Calculations with PET-OMAD-S, run in UPET, supplied the mean nearest-neighbour distance and density of the 10 crystals that contain germanium collected in the table below. One column stands apart: the mean atomic mass is read off the formula, not obtained from the calculations.

| crystal | mean atomic mass (u) | mean nearest-neighbour distance (Å) | density (g/cm³) |
|---|---|---|---|
| RhGe (Pnma) | 87.77 | 2.4532 | 9.838 |
| Ti3Pt3SiGe2 (I-4m2) | 100.24 | 2.5423 | 9.768 |
| TiPdPt2Si3Ge (Pm) | 87.67 | 2.4600 | 9.537 |
| Cr3Ge (Pm-3n) | 57.15 | 2.3305 | 8.182 |
| GePb3Te4 (R3m) | 150.58 | 2.9949 | 7.704 |
| Zn2Cd2GePbO8 (Pmm2) | 54.53 | 2.0048 | 7.183 |
| GeSn3 (R3m) | 107.19 | 2.6973 | 5.619 |
| Y2GeO5 (C2/c) | 41.30 | 1.9178 | 4.926 |
| Si2Ge3 (R-3m) | 54.81 | 2.4021 | 4.226 |
| Si2Ge (I-4m2) | 42.93 | 2.3752 | 3.428 |

At one end of the range stands GePb3Te4, whose mean nearest-neighbour distance of 2.9949 Å is the largest here. At the other end is Y2GeO5, with 1.9178 Å. Broadly speaking, a higher mean atomic mass goes hand in hand with a larger mean nearest-neighbour distance in this table. The trend does not always hold. RhGe has a higher mean atomic mass than TiPdPt2Si3Ge (87.77 u against 87.67 u), yet its mean nearest-neighbour distance is smaller: 2.4532 Å compared with 2.4600 Å.